# A table of net spin moments per atom for crystals of space group P-3m1

For 11 crystals of space group P-3m1, the net spin moments per atom were calculated with LDA in CP2K, and the table gathers the results. The atomic positions and cell shapes were taken from PBEsol relaxations done beforehand. No calculation is behind the mean atomic mass. The formula of each crystal determines it.

\begin{tabular}{lrr}
\hline
crystal & net moment per atom (μB) & mean atomic mass (u) \\
\hline
Na2MnO2 & 0.83 & 27 \\
Ti2CrCN2 & 0.37 & 31 \\
Mn2CdSiO6 & 0.80 & 35 \\
ScMn2InO6 & 0.76 & 37 \\
MnCr2P3 & 0.00 & 42 \\
Mn2CdSnO6 & 0.77 & 44 \\
AlCo2 & 0.69 & 48 \\
CrFeAs2 & 0.00 & 64 \\
CrNiAs2 & 0.00 & 65 \\
FeMo2 & 0.75 & 83 \\
MnCrTe2 & 1.84 & 91 \\
\hline
\end{tabular}

Compare ScMn2InO6 and FeMo2: nearly equal in net spin moment per atom (0.76 μB and 0.75 μB), they differ clearly in mean atomic mass (37 u and 83 u). No clear link between net spin moment per atom and mean atomic mass emerges from these rows. Among the 6 crystals that contain manganese, the mean net spin moment per atom is 0.83 μB, compared with 0.36 μB among the others.